# Calculated effective hole mass, effective electron mass and band gap for crystals that contain tellurium

We take 10 crystals that contain tellurium and compare their effective hole mass, effective electron mass and band gap, calculated with TPSS using VASP 6.6.1. Unlike the other columns, the mean atomic mass is fixed by the formula rather than calculated.

| crystal | structure | mean atomic mass (u) | hole mass (mₑ) | electron mass (mₑ) | band gap (eV) |
|---|---|---|---|---|---|
| Cd3Te2Se | Imm2 | 111.9 | 0.171 | 0.068 | 0.7 |
| Zn3Te2Se | Imm2 | 88.4 | 0.219 | 0.098 | 1.2 |
| Bi2Sb2Te5Se | Pm | 137.8 | 0.263 | 0.124 | 0.5 |
| MgCdTeS | R3m | 74.1 | 0.288 | 0.162 | 1.0 |
| Li2Te | antifluorite | 47.2 | 0.479 | 0.354 | 2.6 |
| KLiTe | P4/nmm | 57.9 | 0.672 | 0.254 | 2.7 |
| CsLiTe | P4/nmm | 89.1 | 0.771 | 0.364 | 2.6 |
| Mg3Te2Se | Imm2 | 67.8 | 0.780 | 0.190 | 2.3 |
| Li3NbTe2S2 | Cmm2 | 54.1 | 1.288 | 1.570 | 1.9 |
| Al2TeS2 | I4_1md | 49.1 | 1.776 | 0.477 | 2.8 |

Looking at effective hole mass, the range runs from 0.171 mₑ for Cd3Te2Se up to 1.776 mₑ for Al2TeS2. Crystals with a larger effective electron mass tend to have a larger effective hole mass as well, though not in every case. Li2Te breaks this: its effective electron mass is larger than that of Mg3Te2Se, 0.354 mₑ against 0.190 mₑ, yet its effective hole mass is smaller, 0.479 mₑ against 0.780 mₑ. Averaged over the 3 crystals that contain sulfur, the effective hole mass is 1.117 mₑ, against 0.479 mₑ for the rest. These results do not settle whether every crystal here can be made. Some of them are only known on paper.